For this exercise we computed the volume per atom and Debye temperature of 10 crystals that contain sulfur with SevenNet-0, using SevenNet, and collected the results in the following table.

\begin{tabular}{lrrr}
\hline
crystal & structure & volume per atom (Å³) & elastic Debye temperature (K) \\
\hline
Rb4Ni3Pd3S8 & C2 & 24.832 & 144.3 \\
Cu2HgSiTe3S & Cm & 26.456 & 159.0 \\
Ga2GeS & I-42d & 22.877 & 161.7 \\
Cd4TeSeS2 & P1 & 29.466 & 164.8 \\
InTlS2 & P6\_3/mmc & 24.787 & 184.3 \\
MnBiS2Cl & C2/m & 22.857 & 206.2 \\
GeSn3TeS7 & R3m & 24.530 & 220.4 \\
GeSnSeS3 & Ima2 & 23.455 & 235.9 \\
MgZnGaAgS4 & I-4 & 21.898 & 279.0 \\
Ca2SO & P4/mmm & 19.235 & 497.2 \\
\hline
\end{tabular}

As for the Debye temperature, the two ends of the range are marked by Ca2SO with 497.2 K and by Rb4Ni3Pd3S8 with 144.3 K. As a rule, though not without exceptions, the crystals whose volume per atom is larger are those whose Debye temperature is lower. Contrary to this tendency, Cd4TeSeS2 has a larger volume per atom than Rb4Ni3Pd3S8 (29.466 Å³ against 24.832 Å³), while its Debye temperature is higher (164.8 K against 144.3 K).